**Volume per atom, net spin moment per atom and formation energy for crystals of space group I4mm**

For 9 crystals of space group I4mm, the volume per atom, net spin moment per atom and formation energy were calculated in GPAW 26.7.0 with PBE. The results are tabulated here. The mean atomic mass requires no calculation beyond the formula.

```
crystal    volume per atom (Å³)  mean atomic mass (u)  net moment per atom (μB)  formation energy (eV/atom)
RbKMnF4                    18.0                    36                     0.714                      -2.570
K2OsBrF5                   21.0                    49                     0.222                      -2.017
K2ReICl5                   30.9                    63                     0.333                      -1.224
CoNiMo                     12.4                    71                     0.406                       0.056
CeCu2SiGe                  17.1                    74                     0.085                      -0.538
LaCeTeO2                   22.0                    88                     0.200                      -2.881
FeCoPt                     13.1                   103                     1.625                      -0.070
CoCuPt                     13.1                   106                     0.717                       0.002
K2OsI5Br                   39.7                   109                     0.222                      -0.747
```

- Where the volume per atom is larger, the formation energy is usually lower.
- One case against the trend: for K2OsI5Br the volume per atom is 39.7 Å³ and the formation energy is -0.747 eV/atom, for RbKMnF4 the volume per atom is 18.0 Å³ and the formation energy is -2.570 eV/atom. The larger volume per atom here comes with the higher formation energy.
- Of the listed crystals, 3 contain cobalt. Their mean formation energy is -0.004 eV/atom, against -1.663 eV/atom for the remainder.
- CoNiMo has the highest formation energy in the table (0.056 eV/atom), and LaCeTeO2 has the lowest formation energy (-2.881 eV/atom).